Volume per atom and density of crystals that contain platinum

The table below lists the volume per atom and density of 11 crystals that contain platinum, calculated with PBEsol in VASP. Unlike the other columns, the mean atomic mass was not calculated. It is fixed by the formula of each crystal.

```
crystal               mean atomic mass (u)  volume per atom (Å³)  density (g/cm³)
PtBi4 (P4/nbm)                         206                27.619            12.40
Hf3Pt4Si (Pm)                          168                17.414            16.02
FeCoPt6 (I4/mmm)                       161                14.166            18.83
AgPt2Ru (P3m1)                         150                14.989            16.59
Al4Pt2W3 (C222)                        117                15.066            12.85
ZrHfPdPtSi2 (Pmc2_1)                   105                15.899            10.92
Cu4Ag3Pt (Pmm2)                         97                13.851            11.58
Pt4RuMoSi6 (Pm)                         95                14.388            11.02
Ti2PtMoSi4 (Pm)                         62                14.637             7.08
CoPtRuSi6 (P3m1)                        58                14.354             6.73
MnCo2Ni4PtB8 (Cm)                       43                 8.131             8.80
```

FeCoPt6 has the highest density in the table, at 18.83 g/cm³, whereas the lowest density belongs to CoPtRuSi6, at 6.73 g/cm³. As the density becomes higher, the mean atomic mass mostly becomes higher too, with some exceptions. The trend does not hold everywhere. Compare AgPt2Ru and PtBi4, with a density of 16.59 g/cm³ and 12.40 g/cm³ respectively. Although AgPt2Ru has the higher density, its mean atomic mass of 150 u is lower than the 206 u found for PtBi4. Why is PtBi4 less dense than AgPt2Ru despite its heavier atoms? Its atoms occupy more room, 27.619 Å³ per atom compared with 14.989 Å³, and density is the mean atomic mass divided by the volume per atom.